### Calculated lattice parameter b and lattice parameter a of crystals of space group Pmm2 that contain rhodium

Calculations with PBEsol in GPAW 26.7.0 gave the lattice parameter b and lattice parameter a of the 6 crystals of space group Pmm2 that contain rhodium in this table. The formula alone fixes the mean atomic mass, so it is not a result of the calculations.

```
crystal     b (Å)  mean atomic mass (u)   a (Å)
Al4Co2RhRu  4.105                    54  2.9338
Al5NiRh2    3.599                    50  2.9198
PtRhMo2     4.422                   122  2.7714
RhRu3       4.262                   102  2.6911
CoRhRu2     4.172                    91  2.6645
Co2NiRh     4.074                    70  2.5583
```

Where the mean atomic mass is higher, the lattice parameter b tends to be larger as well. Co2NiRh and Al4Co2RhRu go against it. Although the mean atomic mass of Co2NiRh (70 u) is higher than that of Al4Co2RhRu (54 u), its lattice parameter b (4.074 Å) is smaller than the 4.105 Å of Al4Co2RhRu. At 4.422 Å, the lattice parameter b of PtRhMo2 is the largest. At 3.599 Å, that of Al5NiRh2 is the smallest.